The degree of spin polarisation near the Fermi level and net spin moment per atom of crystals that contain manganese

The following table holds results for 10 crystals that contain manganese, namely their degree of spin polarisation near the Fermi level and net spin moment per atom. These were computed with r2SCAN in VASP 6.6.1. The crystal structures used here were relaxed beforehand with PBE. The mean atomic mass is taken from the formula of each crystal and does not come from the calculations.

```
crystal      structure  degree of spin polarisation (%)  mean atomic mass (u)  net moment per atom (μB)
Mn3Co2Ni         P-3m1                            77.53                  56.9                      2.19
MnFe4Co2Ni3       P4mm                            55.15                  57.2                      2.00
Mn2Ni3Pd3N2       P4mm                            49.69                  63.3                      1.03
MnFeNi4Pd2       P-4m2                            45.91                  69.8                      1.33
MnFeCo2           P2/m                            40.07                  57.2                      2.44
Mn3Sn         P6_3/mmc                            37.41                  70.9                      2.30
MnCrSe2           Imm2                            30.65                  66.2                      2.11
Mn3CdTe4         P-3m1                            21.35                  98.5                      1.82
BaMnCoAs2        I-4m2                            15.47                  80.2                      1.01
Mn2SbAs          P-6m2                             1.63                  76.6                      1.73
```

The two ends of the degree of spin polarisation near the Fermi level column are Mn3Co2Ni, whose value of 77.53 % is the highest, and Mn2SbAs, whose value of 1.63 % is the lowest. The degree of spin polarisation near the Fermi level mostly runs against the mean atomic mass, so that a higher mean atomic mass tends to come with a lower degree of spin polarisation near the Fermi level. One exception is Mn3CdTe4 compared with Mn2SbAs: its mean atomic mass is higher, 98.5 u against 76.6 u, but its degree of spin polarisation near the Fermi level of 21.35 % is higher than the 1.63 % of Mn2SbAs. The crystals Mn3Co2Ni and MnFeCo2 have nearly the same mean atomic mass, 56.9 u and 57.2 u, but clearly different values of the degree of spin polarisation near the Fermi level, 77.53 % and 40.07 %.